## Table of Poisson's ratio and Young's modulus for crystals of space group Cmcm

None of the numbers below were measured. The Poisson's ratio and Young's modulus of these 10 crystals of space group Cmcm were calculated with PET-OMat-S in UPET.

| crystal | Poisson's ratio | Young's modulus (GPa) |
|---|---|---|
| Si3Sn | 0.24 | 109 |
| Na2NiAs2 | 0.28 | 41 |
| Li2NiAs2 | 0.27 | 68 |
| BaCu2S3 | 0.38 | 31 |
| TiAlAg2 | 0.33 | 108 |
| Mo3B | 0.32 | 282 |
| FePd6Pt | 0.32 | 144 |
| ScZnAu | 0.34 | 92 |
| ThIr | 0.39 | 86 |
| K2NiAs2 | 0.25 | 30 |

In this table, Poisson's ratio and Young's modulus show no clear connection. No crystal in the table exceeds the Poisson's ratio of ThIr, at 0.39, and none falls below that of Si3Sn, at 0.24.